The following table gives calculated values for the mean nearest-neighbour distance and work function of 10 sheets that contain selenium. All values come from PBE calculations performed in VASP 6.6.1.

```
crystal     mean nearest-neighbour distance (Å)  work function (eV)
V2PdSe2S4                                  2.40               5.602
NbWSe2S2                                   2.47               5.617
ZrHf2SnSe8                                 2.70               5.758
GaSbTeSe2                                  2.76               5.355
TiMoSe4                                    2.55               5.577
HfTiSe3S                                   2.54               5.362
LuNbSe4                                    2.64               5.684
HfTiSe2S2                                  2.51               5.522
MoTeSe                                     2.61               4.686
HfTiTe2Se2                                 2.67               4.983
```

The mean nearest-neighbour distance ranges from 2.40 Å for V2PdSe2S4 to 2.76 Å for GaSbTeSe2. The mean nearest-neighbour distance and the work function show no evident connection across these crystals.